Calculated Poisson's ratio, longitudinal speed of sound and maximum zone-centre phonon frequency without LO shift of crystals that contain arsenic

Values of Poisson's ratio, longitudinal speed of sound and maximum zone-centre phonon frequency without LO shift were computed with GFN1-xTB in tblite 0.8.0 for 11 crystals that contain arsenic. They are listed below.

| crystal | structure | Poisson's ratio | longitudinal speed of sound (km/s) | max. phonon at Γ, no LO shift (cm⁻¹) |
|---|---|---|---|---|
| B3AsP2 | Cmc2_1 | 0.1694 | 9.450 | 770.5 |
| Al2AsP | P2_13 | 0.2712 | 5.805 | 402.6 |
| AlGa5As6 | R3 | 0.2742 | 4.407 | 314.4 |
| Al3AsP2 | Cc | 0.2824 | 6.437 | 401.7 |
| Al5As2P3 | I-4m2 | 0.2861 | 6.266 | 425.0 |
| Al3AsP2 | P3m1 | 0.2863 | 6.406 | 414.0 |
| Al2Ga4As5P | P3m1 | 0.2885 | 4.760 | 347.5 |
| Al3GaSbAs3 | R3m | 0.2890 | 4.322 | 395.7 |
| GaInAsP | P3m1 | 0.3157 | 4.511 | 319.8 |
| In4AsP3 | Cm | 0.3450 | 4.381 | 341.5 |
| In3AsP2 | Cc | 0.3466 | 4.295 | 341.6 |

Of all crystals in the table, B3AsP2 has the highest maximum zone-centre phonon frequency without LO shift, at 770.5 cm⁻¹. AlGa5As6 has the lowest, at 314.4 cm⁻¹. The longitudinal speed of sound and the maximum zone-centre phonon frequency without LO shift tend to increase together: crystals with a higher longitudinal speed of sound mostly have a higher maximum zone-centre phonon frequency without LO shift. One exception is AlGa5As6. Its longitudinal speed of sound is higher than that of In3AsP2 (4.407 km/s against 4.295 km/s), but its maximum zone-centre phonon frequency without LO shift, 314.4 cm⁻¹, is lower than that of In3AsP2, 341.6 cm⁻¹. GaInAsP and Al3GaSbAs3 also deviate from the trend: GaInAsP has the higher longitudinal speed of sound (4.511 km/s against 4.322 km/s), but its maximum zone-centre phonon frequency without LO shift is lower (319.8 cm⁻¹ against 395.7 cm⁻¹).